## Work function and density of states near the Fermi level of films with (110) faces, a worked exercise

The table below lists the work function and density of states near the Fermi level of 7 films with (110) faces, all calculated with BEEF-vdW in VASP 6.6.1. The crystal structures had been relaxed beforehand with r2SCAN.

```
crystal           crystal structure    film  work function (eV)  DOS within 0.2 eV of the Fermi level (states/eV per atom)
Al5Co2NiIr2(110)               P2/m   7.9 Å                4.62                                                      0.605
NiRu2Si2Ge(110)              P4/mmm   4.2 Å                5.05                                                      0.508
Ti2N(110)                    rutile  10.4 Å                3.71                                                      0.823
Zr3AlIn2(110)                P4/mmm   4.4 Å                3.87                                                      1.963
TiNb2Mo3(110)                P4/mmm   9.0 Å                4.63                                                      1.075
TiTa4Mo5(110)                P4/mmm   9.0 Å                4.78                                                      0.947
Sc5As4Se(110)                  I4/m   6.0 Å                4.03                                                      0.417
```

No crystal in the table exceeds the density of states near the Fermi level of Zr3AlIn2(110), which is 1.963 states/eV per atom, and none falls below that of Sc5As4Se(110), which is 0.417 states/eV per atom. Setting the density of states near the Fermi level against the work function, we find no consistent pattern in these crystals.